## Table of maximum gap near the Fermi level and maximum atomic spin moment for boron-doped crystals

The table below lists the maximum gap near the Fermi level and maximum atomic spin moment of 9 boron-doped crystals, as calculated with HSE06 in VASP. Structural relaxation was carried out beforehand, with r2SCAN.

| crystal | crystal structure | defect | max. gap near the Fermi level (eV) | max. spin moment of an atom (μB) |
|---|---|---|---|---|
| Mg2SiO4 | P-3m1 | B-doped, cell of 42 atoms | 5.0 | 0.29 |
| Na2MgC2O6 | R-3 | B-doped, cell of 44 atoms | 5.0 | 0.29 |
| Ge2SiN4 | P2_1/m | B-doped, cell of 28 atoms | 3.6 | 0.42 |
| AlAgSiO4 | I-4 | B-doped, cell of 35 atoms | 3.3 | 0.13 |
| ZnS | wurtzite | B-doped, cell of 36 atoms | 3.0 | 0.07 |
| Si5SnN8 | Pm | B-doped, cell of 28 atoms | 2.7 | 0.55 |
| CaC2 | C2/m | B-doped, cell of 24 atoms | 1.7 | 0.37 |
| HfSiC2 | R3m | B-doped, cell of 28 atoms | 1.5 | 0.18 |
| In2Ge2O7 | Fd-3m | B-doped, cell of 44 atoms | 1.3 | 0.53 |

In this table, the maximum atomic spin moment and the maximum gap near the Fermi level show no clear relation.